## Films with (11-20) faces: minimum direct gap, electron affinity and ionisation energy

GPAW 26.7.0 calculations at the PBEsol level provide the minimum direct gap, electron affinity and ionisation energy listed here for 14 films with (11-20) faces. All calculations start from structures relaxed with LDA.

\begin{tabular}{lrrrrr}
\hline
crystal & crystal structure & film & minimum direct gap (eV) & electron affinity (eV) & ionisation energy (eV) \\
\hline
NaYF4(11-20) & – & 8 Å, Y at the surface & 6.16 & 1.2 & 7.38 \\
HfSiC2(11-20) & P3m1 & 10.0 Å & 1.39 & 2.5 & 3.80 \\
AlInSbP(11-20) & R3m & 4.2 Å & 1.76 & 3.5 & 5.26 \\
Na2YScF8(11-20) & – & 8 Å, Sc at the surface & 6.55 & 1.6 & 8.15 \\
Al2GaP3(11-20) & P3m1 & 5.8 Å & 0.47 & 5.1 & 5.49 \\
Al2AsP(11-20) & P3m1 & 9.8 Å & 1.72 & 4.0 & 5.60 \\
CsICl2(11-20) & R-3m & 12.0 Å & 2.33 & 3.6 & 5.72 \\
GaInN2(11-20) & P3m1 & 10.0 Å & 0.83 & 4.6 & 5.39 \\
InCuPI(11-20) & R3m & 6.2 Å & 0.75 & 4.1 & 4.83 \\
ZnCdO2(11-20) & R3m & 6.6 Å & 0.90 & 4.8 & 5.74 \\
GaInAsN(11-20) & R3m & 3.6 Å & 1.58 & 3.6 & 5.14 \\
Ga2SbP(11-20) & R3m & 4.0 Å & 1.75 & 3.5 & 5.10 \\
GaAlP2(11-20) & P3m1 & 11.5 Å & 1.68 & 4.1 & 5.58 \\
Ga2AsP(11-20) & R3m & 5.8 Å & 0.44 & 5.0 & 5.19 \\
\hline
\end{tabular}

Minimum direct gap and electron affinity tend to move in opposite directions here: a larger electron affinity mostly comes with a smaller minimum direct gap. CsICl2(11-20) and HfSiC2(11-20) go against this tendency. The electron affinity of CsICl2(11-20) is larger (3.6 eV against 2.5 eV), but its minimum direct gap is larger (2.33 eV against 1.39 eV). With 5.1 eV, Al2GaP3(11-20) has the largest electron affinity listed, while NaYF4(11-20) has the smallest at 1.2 eV. Electron affinity averages 4.3 eV among the 6 crystals that contain gallium and 3.2 eV among the others.